This table gathers calculated mean nearest-neighbour distance, surface energy, work function and density of states near the Fermi level for 9 films that contain zirconium. The calculations were done in the unnamed code with r2SCAN.

| crystal | crystal structure | film | mean nearest-neighbour distance (Å) | surface energy (J/m²) | work function (eV) | DOS within 0.2 eV of the Fermi level (states/eV per atom) |
|---|---|---|---|---|---|---|
| ZrTi2N2O(110) | I4mm | 10.9 Å | 2.103 | 1.2 | 2.22 | 0.434 |
| ZrTaC2(010) | C2/m | 4.8 Å | 2.183 | 3.6 | 3.65 | 0.378 |
| ZrN(001) | rock salt | 13.7 Å | 2.237 | 1.5 | 2.13 | 0.297 |
| Zr2SiC(010) | Pmc2_1 | 5.0 Å | 2.330 | 2.1 | 4.07 | 0.802 |
| ZrTaIr2Si2(100) | Pmn2_1 | 5.8 Å | 2.470 | 2.8 | 4.59 | 0.753 |
| Zr2WSi2(100) | P4/mbm | 10.0 Å | 2.578 | 2.7 | 3.91 | 0.761 |
| Zr2Ni(101) | I4/mcm | 8.0 Å | 2.600 | 1.9 | 3.49 | 1.150 |
| ZrAl3(100) | I4/mmm | 8.0 Å | 2.821 | 1.8 | 4.31 | 0.460 |
| ZrAg(001) | P4/nmm | 6.5 Å | 2.882 | 2.6 | 3.90 | 1.983 |

Crystals with a higher density of states near the Fermi level mostly have a larger mean nearest-neighbour distance as well. The tendency does not hold everywhere. Compare Zr2SiC(010) and ZrAl3(100): the density of states near the Fermi level is 0.802 states/eV per atom for Zr2SiC(010) and 0.460 states/eV per atom for ZrAl3(100), while the mean nearest-neighbour distance is 2.330 Å for Zr2SiC(010) and 2.821 Å for ZrAl3(100), so the mean nearest-neighbour distance of Zr2SiC(010) is smaller.

Likewise, ZrTi2N2O(110) has a higher density of states near the Fermi level than ZrN(001) (0.434 states/eV per atom and 0.297 states/eV per atom, respectively), while its mean nearest-neighbour distance is smaller (2.103 Å against 2.237 Å). Of the crystals in the table, ZrAg(001) has the highest density of states near the Fermi level, at 1.983 states/eV per atom, and ZrN(001) has the lowest density of states near the Fermi level, at 0.297 states/eV per atom.